Each row is one of 7 films that contain titanium. The columns give the mean nearest-neighbour distance, density of states near the Fermi level, surface energy and work function. These are calculated values, obtained with PBEsol in the unnamed code.

```
crystal           crystal structure   film  mean nearest-neighbour distance (Å)  DOS within 0.2 eV of the Fermi level (states/eV per atom)  surface energy (J/m²)  work function (eV)
TiAlCoRu(110)                 F-43m  8.3 Å                               2.4625                                                       0.56                    2.7               4.585
TiAl4Co(010)                   Amm2  9.8 Å                               2.5119                                                       0.67                    1.7               4.276
TiSi(110)                      Pnma  7.9 Å                               2.4305                                                       0.66                    2.1               4.090
Hf2TiN3(100)                 P2_1/m  5.4 Å                               2.0080                                                       0.46                    3.0               4.022
ZrTiC2(11-20)                  R-3m  8.0 Å                               2.1388                                                       0.42                    3.6               3.740
HfTiNbN3(11-20)                P3m1  7.7 Å                               2.0574                                                       0.50                    2.8               3.402
Hf2Ti2C3N(11-20)               R-3m  6.3 Å                               2.0489                                                       0.42                    3.4               3.388
```

Sorting by density of states near the Fermi level roughly sorts by work function too. Crystals with a higher density of states near the Fermi level mostly have a larger work function. TiAl4Co(010) is an exception. Its density of states near the Fermi level is higher than that of TiAlCoRu(110) (0.67 states/eV per atom against 0.56 states/eV per atom). Yet its work function is smaller: 4.276 eV against 4.585 eV.

3 crystals in the table contain nitrogen. Their mean work function is 3.604 eV, against 4.173 eV for the rest. Among these crystals, the work function of TiAlCoRu(110) is largest, at 4.585 eV. The work function of Hf2Ti2C3N(11-20) is smallest, at 3.388 eV.